## Mean nearest-neighbour distance and formation energy for a set of crystals of space group P3m1

Here we collect calculated mean nearest-neighbour distance and formation energy for 8 crystals of space group P3m1. The calculations used PW91 and were run in SIESTA 5.4.2. The mean atomic mass is included for reference. It is fixed by the formula, not computed.

```
crystal     mean nearest-neighbour distance (Å)  mean atomic mass (u)  formation energy (eV/atom)
InCu2Ag                                   2.680                 87.45                      0.0783
In6SbAs2P3                                2.638                 87.79                     -0.2059
Al2InSb2As                                2.637                 81.20                     -0.2247
Cu2AgSb                                   2.635                 89.18                      0.1936
InNiCu                                    2.552                 79.02                      0.2939
Ga6SbAs2P3                                2.453                 65.24                     -0.3072
Al6SbAs2P3                                2.448                 43.87                     -0.5106
MgZnO2                                    1.998                 30.42                     -2.1416
```

Crystals with a higher formation energy mostly have a higher mean atomic mass as well, though this is a tendency and not a strict rule. InNiCu and In6SbAs2P3 go against this trend. InNiCu has the higher formation energy of the two (0.2939 eV/atom against -0.2059 eV/atom), yet its mean atomic mass (79.02 u) is lower than that of In6SbAs2P3 (87.79 u). The formation energy is highest for InNiCu (0.2939 eV/atom) and lowest for MgZnO2 (-2.1416 eV/atom). The series Al6SbAs2P3 -0.5106 eV/atom, Ga6SbAs2P3 -0.3072 eV/atom, In6SbAs2P3 -0.2059 eV/atom replaces one element by the next one down its group each time. The formation energy goes up at each step.